### Grüneisen parameter, linear thermal expansion coefficient at 300 K, effective electron mass and heat capacity at 300 K in a set of crystals with the zinc-blende structure

The table below gives the Grüneisen parameter, linear thermal expansion coefficient at 300 K, effective electron mass and heat capacity at 300 K of 8 crystals with the zinc-blende structure. I calculated all values with LDA in VASP 6.6.1.

```
crystal  Grüneisen parameter at 300 K  linear thermal expansion at 300 K (×10⁻⁶/K)  electron mass (mₑ)  isobaric heat capacity at 300 K (J/(K·mol of atoms))
BN                                0.8                                         1.52                0.38                                                     8
BAs                               0.8                                         3.84                0.29                                                    17
SiGe                              0.6                                         4.02                0.26                                                    22
GaP                               0.7                                         4.68                0.31                                                    22
InP                               0.6                                         4.09                0.05                                                    23
AlSb                              0.5                                         3.78                0.31                                                    23
MgTe                              0.4                                         3.60                0.16                                                    23
CdSe                              0.4                                         3.10                0.04                                                    24
```

- BN has the largest effective electron mass in the table, at 0.38 mₑ, while CdSe has the smallest, at 0.04 mₑ.
- A larger effective electron mass usually goes with a lower heat capacity at 300 K in this table.
- The tendency does not hold for AlSb and SiGe. The effective electron mass is 0.31 mₑ for AlSb and 0.26 mₑ for SiGe, so it is larger for AlSb, whereas the heat capacity at 300 K of AlSb (23 J/(K·mol of atoms)) is higher than that of SiGe (22 J/(K·mol of atoms)).